**Computed ionisation energy, minimum direct gap and electron affinity for films with (100) faces**

Below are 6 films with (100) faces with their ionisation energy, minimum direct gap and electron affinity. All values were calculated with r2SCAN using GPAW. Before these calculations, all structures had been relaxed with PBE.

```
crystal        crystal structure                    film  ionisation energy (eV)  minimum direct gap (eV)  electron affinity (eV)
K2PdAs2(100)                Cmcm                  13.2 Å                   2.596                    0.514                     2.1
LiBeAs(100)                    –  9 Å, Li at the surface                   4.428                    1.738                     3.0
Ga3BiAs2(100)              I-4m2                   8.5 Å                   4.516                    0.498                     4.0
HfSiSe(100)               P4/nmm                   3.6 Å                   5.003                    0.228                     4.8
Al5As2P3(100)               Imm2                   4.0 Å                   6.145                    2.542                     3.6
GeO2(100)                 rutile                   6.7 Å                   8.881                    2.714                     6.3
```

GeO2(100) comes out on top for electron affinity with 6.3 eV, while K2PdAs2(100) sits at the bottom with 2.1 eV. Crystals with a larger electron affinity tend to have a higher ionisation energy as well. Compare Ga3BiAs2(100) with Al5As2P3(100). Although the electron affinity of Ga3BiAs2(100) is larger (4.0 eV against 3.6 eV), its ionisation energy is lower, at 4.516 eV against 6.145 eV.